This table lists the density and volume per atom of 6 elemental crystals, calculated with PBE in the unnamed code.

| crystal | structure | density (g/cm³) | volume per atom (Å³) |
|---|---|---|---|
| Hf | Pmmn | 13.1 | 22.6 |
| Pb | C2/m | 10.7 | 32.0 |
| Bi | Pmma | 9.9 | 35.0 |
| Br | P6_422 | 4.4 | 30.2 |
| Ca | P4_2/mnm | 1.6 | 42.2 |
| Be | diamond | 1.0 | 14.7 |

Values of the volume per atom lie between 14.7 Å³, for Be, and 42.2 Å³, for Ca. These data do not suggest a clear dependence of the volume per atom on the density. Mean atomic mass divided by volume per atom gives the density. For masses in u and volumes in Å³, a factor of 1.6605 converts this to g/cm³.